The table lists surface energy and mean nearest-neighbour distance for 15 films with (100) faces that contain copper, all calculated with EAM in LAMMPS.

```
crystal        crystal structure    film  surface energy (J/m²)  mean nearest-neighbour distance (Å)
Al6Cu(100)                  C2/m  16.8 Å                    1.0                                 2.63
CoCuAg2(100)                Ama2   8.6 Å                    1.1                                 2.59
AlCu(100)                   C2/m  17.3 Å                    1.2                                 2.54
Al4Cu3(100)                 C2/m   8.8 Å                    1.2                                 2.55
Al2Cu(100)                I4/mcm   6.0 Å                    1.3                                 2.52
AlCu5(100)                  C2/m  19.0 Å                    1.3                                 2.55
TiCu(100)                 P4/nmm   4.7 Å                    1.7                                 2.61
CoCu(100)                   C2/m  16.2 Å                    1.7                                 2.50
Co3NiCu2(100)               C2/m   4.1 Å                    1.8                                 2.47
CoCu4(100)                  C2/m   7.3 Å                    1.8                                 2.49
NiCu(100)                   C2/m  13.6 Å                    1.9                                 2.49
Co2NiCu(100)              I4/mmm   6.9 Å                    1.9                                 2.49
Ni2Cu5(100)                 C2/m   8.2 Å                    2.4                                 2.51
NiCu2(100)                  C2/m  15.2 Å                    2.6                                 2.51
Ni2Cu(100)                I4/mmm   6.2 Å                    3.0                                 2.49
```

Where the surface energy is higher, the mean nearest-neighbour distance tends to be smaller. NiCu2(100) goes against this: its surface energy is higher than that of Co3NiCu2(100) (2.6 J/m² against 1.8 J/m²), yet its mean nearest-neighbour distance of 2.51 Å is larger than the 2.47 Å of Co3NiCu2(100).